This section reports the density of states near the Fermi level and formation energy of 8 crystals of space group P3m1 that contain selenium. The values were calculated with VASP, using PBE+D3(BJ). Unlike the other columns, the mean atomic mass is obtained directly from the composition.

| crystal | DOS within 0.2 eV of the Fermi level (states/eV per atom) | mean atomic mass (u) | formation energy (eV/atom) |
|---|---|---|---|
| ZrHfPtSe6 | 0.13 | 104.29 | -1.013 |
| ZrPtSe3S | 0.16 | 92.55 | -0.930 |
| TiMoTeSe3 | 0.31 | 84.72 | -0.725 |
| Na2Ga2TeSe3 | 0.20 | 68.74 | -0.599 |
| LiGaSb2Se5 | 0.21 | 79.45 | -0.477 |
| Sn3TeSe4S | 0.19 | 92.41 | -0.330 |
| WSnSe3S | 0.36 | 95.25 | -0.279 |
| Re2Te2SeS | 0.78 | 123.11 | -0.012 |

The formation energies roughly follow the densities of states near the Fermi level, with the higher formation energies found mostly among the crystals of higher density of states near the Fermi level. A counterexample is TiMoTeSe3, whose density of states near the Fermi level (0.31 states/eV per atom) is higher than that of Sn3TeSe4S (0.19 states/eV per atom) but whose formation energy (-0.725 eV/atom) is lower than the value for Sn3TeSe4S (-0.330 eV/atom).